## A table of films that contain phosphorus and their ionisation energy and band gap

For a first look at films that contain phosphorus, the table shows the ionisation energy and band gap of 15 of them, as calculated with PBEsol in GPAW 26.7.0. Before these calculations, the crystal structures had been relaxed with a different method, PBE.

```
crystal           crystal structure                     film  ionisation energy (eV)  band gap (eV)
AlGa3AsP3(010)                   Cm                    3.9 Å                     5.6            1.9
AlB2P3(11-20)                  P3m1                    6.8 Å                     5.4            0.6
Al2GaInP4(010)                   Cm                    7.9 Å                     5.5            1.4
B2PN(11-20)                     R3m                    5.8 Å                     5.4            1.1
Ga3SbP2(110)                      –  12 Å, Sb at the surface                     4.2            0.2
Ga2SbP(11-20)                  P3m1                    6.2 Å                     5.0            0.4
Al3Ga2As3P2(100)               Imm2                    4.0 Å                     5.5            2.0
AlGa2P3(11-20)                 P3m1                    7.8 Å                     5.5            1.3
Ga5SbP4(100)                   Imm2                    8.0 Å                     5.2            1.1
SrCdPbP2(0001)                    –  15 Å, Pb at the surface                     3.5            0.3
Ga3AsP2(11-20)                 P3m1                    7.9 Å                     5.3            1.1
GaP(11-20)                 wurtzite                    7.8 Å                     5.6            1.7
LiMgP(10-10)                  P-62m                   22.7 Å                     3.9            0.3
Cd2P3Cl(001)                   C2/c                   11.3 Å                     5.2            0.2
Al6Ga4As5P5(100)                  –    8 Å, P at the surface                     5.4            1.2
```

- Averaged over the 6 crystals that contain aluminium, the ionisation energy is 5.5 eV. Over all the others, it is 4.8 eV.
- As a general tendency, the ionisation energy is higher where the band gap is larger.
- The trend is not followed by Al3Ga2As3P2(100) and GaP(11-20). The band gap of Al3Ga2As3P2(100) is larger (2.0 eV, against 1.7 eV for GaP(11-20)), while the ionisation energy of Al3Ga2As3P2(100), at 5.5 eV, is lower than the 5.6 eV of GaP(11-20).